Here we summarize MACE-MPA-0 calculations in MACE 0.3.16 of the volume per atom and bulk modulus for 11 crystals of three elements.

| crystal | volume per atom (Å³) | bulk modulus (GPa) |
|---|---|---|
| NbMoC (P4/nmm) | 13.2 | 280.9 |
| Zr2HfN3 (Pmmn) | 12.0 | 259.9 |
| YCoNi4 (Cmmm) | 13.7 | 144.3 |
| Ni3IrGe4 (P2_1/m) | 14.4 | 131.1 |
| NiReBi (half-Heusler) | 18.4 | 123.5 |
| ZrHfAs4 (Pmn2_1) | 19.0 | 109.4 |
| Si5Ge5C2 (Pm) | 17.9 | 86.0 |
| BaTiS3 (cubic perovskite) | 22.4 | 65.9 |
| MgZn2Se3 (P3m1) | 24.9 | 53.0 |
| WSnS4 (Imma) | 22.2 | 36.4 |
| BiSb6As (R3m) | 31.9 | 33.0 |

In general, crystals with a higher bulk modulus have a smaller volume per atom, although the relation is only approximate. Compare NbMoC and Zr2HfN3. The bulk modulus is higher for NbMoC (280.9 GPa against 259.9 GPa), but the volume per atom of NbMoC is larger (13.2 Å³ against 12.0 Å³), contrary to the trend. In this table, NbMoC has the highest bulk modulus, at 280.9 GPa, and BiSb6As the lowest, at 33.0 GPa.